**Table: defect formation energy, maximum shift of a host atom and outward shift of the neighbours of nitrogen vacancies**

Below are 10 nitrogen vacancies with their defect formation energy, maximum shift of a host atom and outward shift of the neighbours. All values were calculated with PBEsol in VASP.

```
crystal	crystal structure	defect	defect formation energy (eV)	max. shift of a host atom (Å)	mean outward shift of neighbours (Å)
SiGeSnN4	Cc	N vacancy (site 2 of 4), cell of 27 atoms	2.01	0.440	-0.092
HfGe5N8	I-4	N vacancy (next to 2 Ge and 1 Hf), cell of 27 atoms	1.61	0.314	-0.177
Y4AlInN6	P3m1	N vacancy (site 4 of 6), cell of 35 atoms	3.07	0.199	0.128
Si3Ge3N8	R-3m	N vacancy (next to 2 Ge and 2 Si), cell of 27 atoms	3.29	0.182	-0.021
Si2GeN4	Pm	N vacancy (site 7 of 8), cell of 27 atoms	2.58	0.160	-0.129
ZrMoN2	P-6m2	N vacancy (next to 3 Mo and 2 Zr), cell of 31 atoms	1.84	0.137	0.079
ZrHfTiN3	P3m1	N vacancy (next to 3 Hf and 3 Ti), cell of 23 atoms	3.33	0.081	0.051
GaAl3N4	P3m1	N vacancy (site 4 of 4), cell of 31 atoms	5.77	0.078	-0.037
HfNbCN	P4/mmm	N vacancy, +1.5% biaxial strain in the (001) plane, cell of 31 atoms	3.36	0.073	0.054
TaNb2N3	P-6m2	N vacancy (next to 6 Nb), cell of 23 atoms	4.88	0.014	0.012
```

Broadly, the larger the maximum shift of a host atom, the lower the defect formation energy, though the rule is not strict. The trend breaks down for the N vacancy in Y4AlInN6 and the N vacancy in ZrMoN2. Although the N vacancy in Y4AlInN6 has the larger maximum shift of a host atom of the two (0.199 Å and 0.137 Å), its defect formation energy is higher than that of the N vacancy in ZrMoN2 (3.07 eV and 1.84 eV). The defect formation energy is highest for the N vacancy in GaAl3N4, at 5.77 eV, and lowest for the N vacancy in HfGe5N8, at 1.61 eV.

All defects here are neutral, with energies given for exchange of atoms with the pure elements.